# Table of maximum atomic spin moment and maximum gap near the Fermi level for point defects in crystals that contain oxygen

Each row is one of 10 point defects in crystals that contain oxygen. The columns give the maximum atomic spin moment and maximum gap near the Fermi level. These are calculated values (PBE0@PBE, GPAW 26.7.0). We did not relax the structures with the same method. The relaxation was done before, with r2SCAN.

| crystal | crystal structure | defect | max. spin moment of an atom (μB) | max. gap near the Fermi level (eV) |
|---|---|---|---|---|
| La2Si2O7 | P2_1/m | Cl-doped, cell of 44 atoms | 0.129 | 5.82 |
| NaMgBO3 | C2/c | 25% Ge | 0.147 | 2.75 |
| MgZnO2 | Pm | N-doped, cell of 32 atoms | 0.244 | 2.74 |
| SnSiO4 | Cmmm | 25% N | 0.313 | 3.50 |
| YNbO4 | C2/c | Y-on-Nb antisite, cell of 24 atoms | 0.318 | 3.59 |
| BPO4 | I-4 | B vacancy, cell of 47 atoms | 0.354 | 6.54 |
| ZrHf3O8 | Amm2 | Hf vacancy (site 1 of 2), cell of 23 atoms | 0.439 | 2.99 |
| ZrO2 | P4_2/nmc | Zr vacancy, cell of 23 atoms | 0.440 | 2.98 |
| LuYTa2O8 | C2 | 12.5% F | 0.504 | 4.37 |
| Hf2SiGeO8 | I-4 | Ta-doped, cell of 24 atoms | 0.721 | 3.84 |

The maximum gap near the Fermi level does not tell you much about the maximum atomic spin moment here. We see no clear trend. The maximum atomic spin moment is largest for Ta-doped Hf2SiGeO8 (0.721 μB) and smallest for Cl-doped La2Si2O7 (0.129 μB).